# Calculated Poisson's ratio, Fermi velocity and density of crystals that contain lithium

In the table, calculated values of the Poisson's ratio, Fermi velocity and density are given for 11 crystals that contain lithium. The calculations were performed with GPAW at the r2SCAN level.

```
crystal   structure  Poisson's ratio  mean Fermi velocity (×10⁵ m/s)  density (g/cm³)
LiCrRu2     Heusler            0.336                            3.71              8.9
LiRu2W      Heusler            0.327                            4.22             12.0
LiNi2Ge     Heusler            0.366                            4.83              7.3
LiAl          Fd-3m            0.179                            5.30              1.8
Li2CdSi     Heusler            0.327                            8.09              4.1
LiPd2Si     Heusler            0.365                            8.13              7.9
LiAu3    Cu3Au type            0.391                            8.91             15.0
Li3In         Fm-3m            0.250                            8.96              3.1
Li2AlPt       F-43m            0.302                            9.07              7.1
LiCd          Fd-3m            0.300                           10.88              5.3
LiPt      CsCl type            0.326                           10.89             13.2
```

Crystals with a higher density tend to have a higher Poisson's ratio as well. Not every pair fits. For LiPt the density is 13.2 g/cm³ and the Poisson's ratio is 0.326. For LiNi2Ge they are 7.3 g/cm³ and 0.366. The Poisson's ratio of LiPt is lower, although its density is higher. The highest Poisson's ratio in the table is found for LiAu3 (0.391), and the lowest for LiAl (0.179).